This table covers lattice parameter a and lattice parameter b for 6 crystals of space group Immm that contain carbon. The numbers come from calculations. They were run in GPAW 26.7.0 with LDA. The mean atomic mass comes straight from the chemical formula. It is not part of the calculations.

```json
[
  {"crystal": "Ta2VC3", "mean atomic mass (u)": 74.81, "a (Å)": 3.0585, "b (Å)": 4.33},
  {"crystal": "TiTa2C3", "mean atomic mass (u)": 74.30, "a (Å)": 3.0899, "b (Å)": 4.37},
  {"crystal": "TiNb2C3", "mean atomic mass (u)": 44.95, "a (Å)": 3.0914, "b (Å)": 4.37},
  {"crystal": "HfTa2C3", "mean atomic mass (u)": 96.07, "a (Å)": 3.1507, "b (Å)": 4.46},
  {"crystal": "Hf2TiC3", "mean atomic mass (u)": 73.48, "a (Å)": 3.1726, "b (Å)": 4.49},
  {"crystal": "LiC", "mean atomic mass (u)": 9.48, "a (Å)": 3.5161, "b (Å)": 4.76}
]
```

LiC has the largest lattice parameter a in the table, at 3.5161 Å. Ta2VC3 has the smallest, at 3.0585 Å. There is a trend here. Where the lattice parameter b is larger, the lattice parameter a is mostly larger as well. Split the table into two groups. The 3 crystals that contain tantalum have a mean lattice parameter a of 3.0997 Å. The rest average 3.2600 Å.